# Computed electron affinity, minimum direct gap and ionisation energy for films with (001) faces that contain oxygen

The table below has 11 films with (001) faces that contain oxygen in it. The columns are electron affinity, minimum direct gap and ionisation energy. None of it is measured. It all comes from HSE06@PBE runs in GPAW 26.7.0. The geometries here were relaxed with PBE first. These calculations used them as they were.

| crystal | crystal structure | film | electron affinity (eV) | minimum direct gap (eV) | ionisation energy (eV) |
|---|---|---|---|---|---|
| GeSnO4(001) | P2_1/c | 7.5 Å | 6.6 | 2.17 | 8.74 |
| LiInO2(001) | I4_1/amd | 9.5 Å | 4.0 | 3.06 | 6.45 |
| ZnO(001) | rock salt | 10.8 Å | 4.3 | 3.40 | 6.59 |
| KSClO3(001) | – | 7 Å, S at the surface | 3.3 | 3.59 | 6.86 |
| Al4GeO8(001) | C2/m | 22.8 Å | 4.2 | 3.69 | 7.94 |
| HfSnO4(001) | P2/c | 5.3 Å | 3.5 | 3.72 | 7.26 |
| BiAsO4(001) | I4_1/a | 5.9 Å | 4.4 | 4.12 | 8.29 |
| TeO2(001) | P2_12_12_1 | 8.8 Å | 3.8 | 4.21 | 7.89 |
| Al2O3(001) | C2/m | 5.5 Å | 3.2 | 4.74 | 7.90 |
| LuTaO4(001) | P2/c | 5.2 Å | 3.0 | 5.04 | 8.04 |
| HfO2(001) | rutile | 11.3 Å | 1.6 | 5.14 | 6.73 |

For the electron affinity, the two ends are GeSnO4(001) at 6.6 eV and HfO2(001) at 1.6 eV. Put the minimum direct gap next to the electron affinity. Mostly, when one goes up, the other goes down.

But look at BiAsO4(001) and LiInO2(001). BiAsO4(001) has the larger minimum direct gap, 4.12 eV against 3.06 eV. Yet its electron affinity is larger: 4.4 eV against 4.0 eV. Put TeO2(001) and KSClO3(001) side by side as well. Minimum direct gap: 4.21 eV for TeO2(001), 3.59 eV for KSClO3(001). So TeO2(001) is the one with the larger minimum direct gap. Electron affinity: 3.8 eV for TeO2(001), 3.3 eV for KSClO3(001). Here the electron affinity of TeO2(001) is the larger one.